### Films with (100) faces that contain silicon: mean nearest-neighbour distance and surface energy

Below are mean nearest-neighbour distance and surface energy of 17 films with (100) faces that contain silicon. All values come from MACE-MPA-0 calculations in MACE.

```
crystal          crystal structure    film  mean nearest-neighbour distance (Å)  surface energy (J/m²)
ZrSiSe(100)                 P4/nmm   9.0 Å                                2.655                  1.351
BaPtSi3(100)                  I4mm   6.6 Å                                2.636                  0.784
ZrTiSi2Ge2(100)                 C2   8.7 Å                                2.616                  1.442
TiNbSi2(100)                  Immm   7.1 Å                                2.603                  2.011
W3Si5Ge(100)                  Fmm2   6.8 Å                                2.565                  1.818
LaZnNiSi(100)                 Cmmm   8.3 Å                                2.552                  1.113
WMoSi4(100)                   Cmmm   9.1 Å                                2.540                  2.073
PdPtSiGe(100)               Pmn2_1   7.2 Å                                2.444                  1.207
CoIrSiGe(100)                 P2_1   4.7 Å                                2.429                  1.199
TiNiSi(100)                   Pnma   6.2 Å                                2.346                  2.621
NiPtSi2(100)                Pmn2_1  10.6 Å                                2.340                  1.626
TiVCo2Si2(100)              Pmn2_1   3.6 Å                                2.328                  2.326
Fe2SiGe(100)                  P2_1   4.6 Å                                2.321                  1.548
ThCo2Si2(100)               I4/mmm   4.0 Å                                2.310                  1.721
NiSi(100)                     Pnma   7.6 Å                                2.291                  2.027
Si2GeC(100)                 Pmn2_1  10.1 Å                                2.022                  1.018
SiO2(100)                   Pna2_1   5.1 Å                                1.632                  0.686
```

The largest mean nearest-neighbour distance is found for ZrSiSe(100) and the smallest mean nearest-neighbour distance for SiO2(100), at 2.655 Å and 1.632 Å. There is no evident relation between the mean nearest-neighbour distance and the surface energy among the crystals listed.